Crystals of space group I4mm: density, formation energy and mean nearest-neighbour distance

Calculations with PET-OMat-S in UPET provide the density, formation energy and mean nearest-neighbour distance of the 14 crystals of space group I4mm gathered in the table below. The mean atomic mass in the table is not a result of the calculations but follows directly from the chemical formula.

\begin{tabular}{lrrrr}
\hline
crystal & mean atomic mass (u) & density (g/cm³) & formation energy (eV/atom) & mean nearest-neighbour distance (Å) \\
\hline
NiPdRuSi6 & 48.3 & 5.40 & -0.311 & 2.402 \\
CeBC & 54.3 & 5.68 & 0.049 & 1.774 \\
NbNiWSi6 & 56.0 & 6.80 & -0.277 & 2.461 \\
AlCuAg & 66.1 & 7.47 & -0.106 & 2.616 \\
TiNbCu3 & 66.3 & 7.74 & 0.021 & 2.588 \\
NaRhGe3 & 68.8 & 5.75 & -0.228 & 2.611 \\
MgRhGe3 & 69.0 & 6.12 & -0.203 & 2.585 \\
TaNbWSi6 & 69.6 & 8.02 & -0.387 & 2.651 \\
SnP & 74.8 & 5.43 & -0.012 & 2.632 \\
GaIn2SbP2 & 80.5 & 5.85 & 0.133 & 2.643 \\
InFeMo & 88.9 & 9.23 & 0.197 & 2.604 \\
InCuSn & 99.0 & 7.71 & 0.083 & 2.870 \\
PdWSi & 106.1 & 12.19 & -0.015 & 2.562 \\
Pt6SbAs & 170.9 & 16.91 & -0.111 & 2.721 \\
\hline
\end{tabular}

The largest mean nearest-neighbour distance in the table belongs to InCuSn and the smallest to CeBC, the two values being 2.870 Å and 1.774 Å. The mean atomic mass broadly follows the mean nearest-neighbour distance, so that crystals whose mean nearest-neighbour distance is larger tend to have a mean atomic mass that is higher too. Compare AlCuAg and PdWSi. Although the mean nearest-neighbour distance of AlCuAg is larger (2.616 Å against 2.562 Å), its mean atomic mass (66.1 u) is lower than the 106.1 u of PdWSi.